The table covers 14 crystals of three elements. Each row gives the Debye temperature, longitudinal speed of sound, density and volume per atom as calculated with PBEsol in SIESTA.

```
crystal                    elastic Debye temperature (K)  longitudinal speed of sound (km/s)  density (g/cm³)  volume per atom (Å³)
MgGeBi2 (I-42d)                                    139.5                                2.90            6.163                34.685
MgSnTe2 (P4/mmm)                                   245.2                                3.98            5.681                29.099
Sn3Se2S (Immm)                                     254.4                                4.11            5.802                26.052
BaCd2P2 (P-3m1)                                    285.9                                4.36            5.673                24.827
Zn3PbS4 (Pm-3m)                                    332.6                                4.79            5.865                18.813
Ti2N2O (Cmc2_1)                                    358.4                                6.47            2.868                16.182
LiCuAg (Imma)                                      319.1                                4.51            6.251                15.792
SrPbO3 (cubic perovskite)                          384.3                                5.20            7.338                15.514
Cu3IO (Pm-3m)                                      146.1                                3.91            7.603                14.570
WSiGe (I4mm)                                       526.8                                6.26           11.048                14.256
TiNiSi (half-Heusler)                              613.1                                7.82            5.295                14.074
HfSnO4 (Cmmm)                                      480.8                                6.33            7.983                12.522
InAlN2 (R-3m)                                      702.6                                7.84            6.660                10.585
LiTaO3 (R3c)                                       518.4                                5.81            7.474                10.481
```

InAlN2 has the highest longitudinal speed of sound in the table at 7.84 km/s, and MgGeBi2 the lowest longitudinal speed of sound at 2.90 km/s. There is a tendency for the longitudinal speed of sound to be higher where the Debye temperature is higher. Compare LiTaO3 with Ti2N2O: at 518.4 K against 358.4 K, the Debye temperature of LiTaO3 is higher, while its longitudinal speed of sound of 5.81 km/s is lower than the 6.47 km/s of Ti2N2O.